Table of entropy at 298 K, volume per atom and Grüneisen parameter: crystals of space group R-3m

We calculated the entropy at 298 K, volume per atom and Grüneisen parameter of 6 crystals of space group R-3m with PBEsol, using VASP 6.6.1. The results are collected in the table.

| crystal | entropy at 298 K (J/(K·mol of atoms)) | volume per atom (Å³) | Grüneisen parameter at 300 K |
|---|---|---|---|
| HfV2B6 | 12.2 | 8.4 | 1.53 |
| Nb2VB6 | 12.5 | 8.7 | 1.67 |
| GaAlN2 | 14.7 | 8.9 | 1.93 |
| ZrHfN2 | 20.5 | 11.6 | 1.76 |
| YSc2InN4 | 19.1 | 12.3 | 1.89 |
| GaInAs2 | 43.6 | 20.6 | 2.24 |

The volume per atom ranges from 8.4 Å³ for HfV2B6 to 20.6 Å³ for GaInAs2. On the whole, a larger volume per atom goes together with a higher entropy at 298 K in this table. Compare YSc2InN4 with ZrHfN2. The volume per atom of YSc2InN4 is larger (12.3 Å³ against 11.6 Å³), while its entropy at 298 K is lower (19.1 J/(K·mol of atoms) against 20.5 J/(K·mol of atoms)), contrary to the tendency.